Mean nearest-neighbour distance and band gap for a set of sheets that contain selenium

Here we consider 8 sheets that contain selenium and report their mean nearest-neighbour distance and band gap, which were calculated at the PBE+D3(BJ) level with VASP.

| crystal | form | mean nearest-neighbour distance (Å) | band gap (eV) |
|---|---|---|---|
| SbAsTeSe2 | parallel, Se over Se | 2.77 | 0.461 |
| Hf3Te3Se2S | single layer | 2.69 | 0.000 |
| Zr2TeSe2S | single layer | 2.65 | 0.000 |
| TaSbSe4 | 3 layers | 2.62 | 0.000 |
| Sc2CdSe4 | parallel, Se over a deeper Se | 2.55 | 1.286 |
| TaWSe4 | 2 layers | 2.55 | 0.000 |
| NiPtSe2 | single layer | 2.37 | 0.000 |
| ZrTiSeS5 | single layer | 2.34 | 0.561 |

There is no evident connection here between the band gap and the mean nearest-neighbour distance. Among these crystals, SbAsTeSe2 has the largest mean nearest-neighbour distance, at 2.77 Å, while ZrTiSeS5 has the smallest, at 2.34 Å.